The effective electron mass and minimum direct gap of 10 crystals of two elements have been calculated with GLLB-SC, using GPAW. The results are collected in the following table. Relaxation of the crystal structures was carried out earlier with PBE. The values of mean atomic mass were obtained from the formula, not from the calculations.

```
crystal	mean atomic mass (u)	electron mass (mₑ)	minimum direct gap (eV)
Sn3N4 (I-43d)	58.9	0.12	0.98
Ga2Se3 (Cc)	75.3	0.18	2.01
NaS (P-62m)	27.5	0.42	2.92
Ga2O3 (C2/m)	37.5	0.28	4.19
TiO2 (Pnma)	26.6	2.53	5.43
MgS (rock salt)	28.2	0.39	6.17
AlN (wurtzite)	20.5	0.32	6.25
MgH2 (rutile)	8.8	0.58	8.02
LiBr (NiAs type)	43.4	0.38	8.26
SiO2 (P4_12_12)	20.0	0.58	9.76
```

Where the mean atomic mass is higher, the effective electron mass is mostly smaller. Against the trend, a higher mean atomic mass is found for NaS than for AlN (27.5 u and 20.5 u), whereas the effective electron mass of NaS is larger: 0.42 mₑ, compared with 0.32 mₑ. The 3 crystals that contain oxygen have a mean effective electron mass of 1.13 mₑ. For the others, the mean is 0.34 mₑ. Of all entries, TiO2 has the largest effective electron mass, at 2.53 mₑ, while Sn3N4 has the smallest, at 0.12 mₑ.